The table below lists maximum atomic spin moment and gap between filled and empty levels for 8 point defects in crystals that contain oxygen, calculated with HSE06 in the unnamed code. Structural relaxation was done separately, with r2SCAN, before these runs.

| crystal | crystal structure | defect | max. spin moment of an atom (μB) | gap between filled and empty levels (eV) |
|---|---|---|---|---|
| Ta2O5 | Pmmn | 25% Al | 0.9 | 0.00 |
| Mg2ZnO3 | P2/m | Li-doped, cell of 48 atoms | 0.1 | 0.00 |
| SrHfO3 | Pnma | Hf vacancy, cell of 39 atoms | 0.7 | 0.69 |
| Sr2ZnMoO6 | I4/m | Sr vacancy, cell of 29 atoms | 0.7 | 0.94 |
| LaAlO3 | R-3c | 7.14% Pb | 0.2 | 1.38 |
| Lu2TaNbO8 | P2 | Br-doped, cell of 24 atoms | 0.4 | 1.86 |
| ZnWO4 | P2/c | P-doped, cell of 24 atoms | 0.3 | 1.93 |
| BiFeO3 | R3c | Mn-doped, cell of 30 atoms | 3.9 | 2.65 |

No clear link between gap between filled and empty levels and maximum atomic spin moment appears in these data.